# The density and volume per atom of crystals of space group P4/nmm

This section treats 11 crystals of space group P4/nmm. The table gives their density and volume per atom, each computed with rVV10 in the unnamed plane-wave code.

```json
[
  {"crystal": "FeS", "density (g/cm³)": 4.45, "volume per atom (Å³)": 16.4},
  {"crystal": "BaSnBr4", "density (g/cm³)": 4.81, "volume per atom (Å³)": 33.1},
  {"crystal": "AgPbSBr", "density (g/cm³)": 5.09, "volume per atom (Å³)": 34.8},
  {"crystal": "ZnHgSn2S4", "density (g/cm³)": 5.20, "volume per atom (Å³)": 25.2},
  {"crystal": "ZnGeSn2O4", "density (g/cm³)": 5.59, "volume per atom (Å³)": 16.3},
  {"crystal": "ZnCuSn2O4", "density (g/cm³)": 5.78, "volume per atom (Å³)": 15.4},
  {"crystal": "ZnHgSn2Se4", "density (g/cm³)": 6.02, "volume per atom (Å³)": 28.2},
  {"crystal": "V2Se", "density (g/cm³)": 6.10, "volume per atom (Å³)": 16.4},
  {"crystal": "AgPbBrO", "density (g/cm³)": 6.36, "volume per atom (Å³)": 26.8},
  {"crystal": "ZnHgSn2O4", "density (g/cm³)": 7.12, "volume per atom (Å³)": 16.5},
  {"crystal": "PbSe", "density (g/cm³)": 8.00, "volume per atom (Å³)": 29.7}
]
```

The density does not follow the volume per atom in any evident way here. The density depends only on the mean atomic mass and the volume per atom, as their quotient. Expressed in u and Å³, this quotient becomes a density in g/cm³ after multiplication by 1.6605. The volume per atom hardly separates ZnGeSn2O4 from ZnHgSn2O4 (16.3 Å³ against 16.5 Å³), but the density does: 5.59 g/cm³ for ZnGeSn2O4, 7.12 g/cm³ for ZnHgSn2O4.